I calculated the bulk modulus, shear modulus, c-axis lattice thermal conductivity at 300 K and formation energy of 12 crystals of three elements with PET-OMat-S. The program used was UPET. The results are collected in the table.

\begin{tabular}{lrrrrr}
\hline
crystal & structure & bulk modulus (GPa) & shear modulus (GPa) & c-axis lattice thermal conductivity at 300 K (W/(m K)) & formation energy (eV/atom) \\
\hline
MgZnSe2 & P3m1 & 48.84 & 20 & 10 & -0.967 \\
ScInN2 & I-42d & 125.49 & 45 & 35 & -0.809 \\
MgGa2Se4 & I-42m & 35.00 & 19 & 5 & -0.772 \\
MgHgS2 & I-42d & 52.48 & 18 & 1 & -0.767 \\
Al6P5N & P31m & 92.32 & 50 & 46 & -0.687 \\
Cd2TeSe & P-4m2 & 39.56 & 14 & 4 & -0.532 \\
Zn3Te2S & P3m1 & 48.09 & 24 & 5 & -0.528 \\
Cd5Te4Se & R3m & 36.05 & 14 & 4 & -0.485 \\
Al2GaAs3 & P3m1 & 64.13 & 40 & 30 & -0.431 \\
Al2SbP & P-4m2 & 62.72 & 35 & 28 & -0.322 \\
GaIn2Sb3 & I-4m2 & 37.15 & 19 & 7 & -0.110 \\
In2BP3 & I-4m2 & 79.05 & 38 & 8 & 0.045 \\
\hline
\end{tabular}

The c-axis lattice thermal conductivity at 300 K ranges from 1 W/(m K) for MgHgS2 to 46 W/(m K) for Al6P5N. The columns for shear modulus and c-axis lattice thermal conductivity at 300 K show a trend. The c-axis lattice thermal conductivity at 300 K mostly increases as the shear modulus increases.

The trend does not hold for MgHgS2 and Cd2TeSe. MgHgS2 has a shear modulus of 18 GPa, while Cd2TeSe has 14 GPa. However, MgHgS2 has a c-axis lattice thermal conductivity at 300 K of 1 W/(m K), which is lower than the 4 W/(m K) of Cd2TeSe. The mean c-axis lattice thermal conductivity at 300 K differs between two groups. It is 35 W/(m K) for the 3 crystals that contain aluminium. It is 9 W/(m K) for the others.